We ran PBE calculations in VASP 6.6.1 for 14 elemental crystals and report their volume per atom and density in the following table.

```
crystal       volume per atom (Å³)  density (g/cm³)
Ga (Ia-3)                    22.42              5.2
C (P3_121)                    9.86              2.0
Cs (R-3m)                   116.96              1.9
P (Pm)                       19.55              2.6
Y (P-3m1)                    33.18              4.4
Cs (Pbcm)                   124.85              1.8
B (fcc)                       5.88              3.1
Si (Cmm2)                    20.46              2.3
Pt (diamond)                 24.00             13.5
In (diamond)                 38.21              5.0
Mn (Pm-3m)                   11.93              7.6
Na (bcc)                     36.90              1.0
Br (Ia-3d)                   35.08              3.8
Eu (fcc)                     40.98              6.2
```

In this table, the volume per atom and the density show no clear relation. In this workflow the density is computed as mean atomic mass over volume per atom. For masses in u and volumes in Å³, the factor 1.6605 converts the result to g/cm³. The highest density belongs to Pt, at 13.5 g/cm³. The lowest belongs to Na, at 1.0 g/cm³.

Volumes calculated with PBE are usually slightly larger than measured ones, which makes the densities slightly too low.